Electron affinity and ionisation energy for a set of sheets that contain sulfur

The table lists electron affinity and ionisation energy for 13 sheets that contain sulfur. All values were calculated with r2SCAN in VASP. Relaxation of the structures was done earlier, with r2SCAN+D3(BJ), a different method.

| crystal | form | electron affinity (eV) | ionisation energy (eV) |
|---|---|---|---|
| ZrSnS4 | 2 layers | 6.35 | 6.91 |
| TiSn2S6 | single layer | 5.81 | 6.74 |
| HfTiSe2S2 | 2 layers | 5.64 | 5.78 |
| HfTiS4 | 2 layers | 5.62 | 6.40 |
| TiZnAs2S8 | single layer | 5.51 | 6.21 |
| ZrS2 | 3 layers | 5.32 | 6.74 |
| HfS3 | 2 layers | 4.75 | 6.20 |
| WS3 | 2 layers | 4.75 | 5.97 |
| Pd3P2S8 | 2 layers | 4.73 | 6.61 |
| PtSeS | 2 layers | 4.67 | 5.61 |
| WMoSe2S2 | 2 layers | 4.08 | 5.36 |
| ScAgP2S6 | single layer | 4.08 | 6.36 |
| Ga2NiS4 | 2 layers | 3.73 | 4.85 |

The largest electron affinity is found for ZrSnS4 (6.35 eV), the smallest for Ga2NiS4 (3.73 eV). A higher ionisation energy mostly goes with a larger electron affinity here.

Compare Pd3P2S8 (ionisation energy 6.61 eV, electron affinity 4.73 eV) with HfTiSe2S2 (ionisation energy 5.78 eV, electron affinity 5.64 eV). Pd3P2S8 has the higher ionisation energy, yet the smaller electron affinity. The tendency is also broken by ScAgP2S6 and WS3. The ionisation energy of ScAgP2S6 is higher than that of WS3 (6.36 eV compared with 5.97 eV), yet ScAgP2S6 shows a smaller electron affinity (4.08 eV compared with 4.75 eV).